For 10 crystals of space group P-3m1, the minimum direct gaps were calculated with LDA in Elk. The results are listed in the table below. Before these calculations, the structures had been relaxed with a different method, PBE. The mean atomic mass is not a calculated result. It follows directly from the chemical formula.

| crystal | minimum direct gap (eV) | mean atomic mass (u) |
|---|---|---|
| YScAl2O6 | 4.009 | 28.38 |
| Zr2HfO6 | 3.531 | 50.77 |
| Na3I2Cl | 2.962 | 59.70 |
| Li2HfN2 | 2.546 | 44.08 |
| Li2ZrN2 | 2.311 | 26.62 |
| La2YScO6 | 2.023 | 50.77 |
| Sc2InN3 | 2.018 | 41.13 |
| Li2SnN2 | 2.012 | 32.12 |
| SrMg2N2 | 1.689 | 32.85 |
| CaMg2Sb2 | 1.310 | 66.44 |

The minimum direct gap is largest for YScAl2O6 (4.009 eV) and smallest for CaMg2Sb2 (1.310 eV). In this set of crystals, minimum direct gap and mean atomic mass appear to be unrelated. The 3 crystals that contain oxygen have a mean minimum direct gap of 3.188 eV. For the others the mean is 2.121 eV.